Here are 10 crystals that contain aluminium. For each I give the density and volume per atom as I calculated them at the revPBE+D3(BJ) level with VASP 6.6.1.

| crystal | density (g/cm³) | volume per atom (Å³) |
|---|---|---|
| AlRu (CsCl type) | 8.2 | 12.94 |
| AlNi3 (Cu3Au type) | 7.8 | 10.77 |
| AlNi (CsCl type) | 6.2 | 11.44 |
| AlFe (CsCl type) | 6.1 | 11.33 |
| AlSn (WC type) | 5.1 | 23.88 |
| TiAl (CsCl type) | 4.1 | 15.11 |
| Al2O3 (R-3) | 3.8 | 8.95 |
| TiAl3 (I4/mmm) | 3.6 | 14.95 |
| Al2O3 (P-6m2) | 3.3 | 10.16 |
| ScAl3 (Cu3Au type) | 3.2 | 16.27 |

The spread in volume per atom is set by AlSn, at 23.88 Å³, and Al2O3 (R-3), at 8.95 Å³. I looked for a trend between volume per atom and density, but the values look scattered. If you take the mean atomic mass in u and divide by the volume per atom in Å³, then multiply by 1.6605, you get the density in g/cm³.